Below are 14 crystals that contain caesium. For each one, UPET 0.3.1 calculations at the PET-OMat-S level give the elastic constant C11, Young's modulus and maximum zone-centre phonon frequency without LO shift shown.

\begin{tabular}{lrrr}
\hline
crystal & C11 (GPa) & Young's modulus (GPa) & max. phonon at Γ, no LO shift (cm⁻¹) \\
\hline
Cs4NbBiBr12 (R-3m) & 9.8 & 7 & 246.23 \\
CsRbSnBr6 (F-43m) & 11.4 & 10 & 197.04 \\
Cs4PBr (R-3m) & 12.7 & 9 & 172.93 \\
Cs2SnPbI6 (P4/m) & 19.2 & 16 & 106.86 \\
CsRbAu2 (P4/mmm) & 21.2 & 17 & 80.10 \\
Cs2SnPCl (P-6m2) & 28.0 & 12 & 212.14 \\
Cs2ZrPCl (P-6m2) & 40.3 & 20 & 297.08 \\
Cs2BaZrS4 (P-3m1) & 42.7 & 31 & 254.92 \\
CsFeMoP2 (I-4m2) & 46.4 & 38 & 347.28 \\
CsV2P2 (I4/mmm) & 63.6 & 53 & 378.14 \\
CsFeNiAs2 (I-4m2) & 73.4 & 55 & 285.36 \\
CsLiCoF4 (P4/mmm) & 95.6 & 25 & 472.73 \\
CsAlC2O6 (R-3) & 154.2 & 77 & 1403.56 \\
CsYHf2O6 (P4/mmm) & 290.0 & 214 & 799.85 \\
\hline
\end{tabular}

As the Young's modulus rises, the elastic constant C11 tends to rise too. Compare CsFeMoP2 and CsLiCoF4: the Young's modulus is 38 GPa for CsFeMoP2 and 25 GPa for CsLiCoF4, while the elastic constant C11 is 46.4 GPa and 95.6 GPa. So CsFeMoP2 has the higher Young's modulus but a lower elastic constant C11. The Young's modulus ranges from 7 GPa for Cs4NbBiBr12 up to 214 GPa for CsYHf2O6.